**Crystals that contain nitrogen: minimum direct gaps**

We calculate the minimum direct gaps of 12 crystals that contain nitrogen. We use PBE and run the calculations in CP2K. The table below shows the results. The geometries are those relaxed with r2SCAN, not with the method used for the values. The column of mean atomic mass needs no calculation. The formula determines it.

| crystal | minimum direct gap (eV) | mean atomic mass (u) |
|---|---|---|
| YSc2AlN4 (R3m) | 1.3 | 33 |
| Sn3N4 (P31c) | 0.5 | 59 |
| Hf3N2O3 (Cmc2_1) | 3.5 | 76 |
| YN (rock salt) | 0.5 | 51 |
| TaNO (P2_1/c) | 2.2 | 70 |
| RbTiCuN2 (P-4m2) | 1.2 | 45 |
| Sn3N4 (P6_3/m) | 0.3 | 59 |
| YScAl4N6 (Cm) | 1.6 | 27 |
| Lu2YAlN4 (R3m) | 1.1 | 65 |
| Sc2AlN3 (Immm) | 1.6 | 26 |
| AlNO4 (P3_121) | 5.8 | 17 |
| Zr3Si3N8 (P31c) | 2.2 | 34 |

Sn3N4 (P6_3/m) shows the smallest minimum direct gap, 0.3 eV. AlNO4 shows the largest, 5.8 eV. The minimum direct gap neither rises nor falls in any clear way with the mean atomic mass here. The mean minimum direct gap is 3.8 eV for the 3 crystals that contain oxygen and 1.1 eV for all others.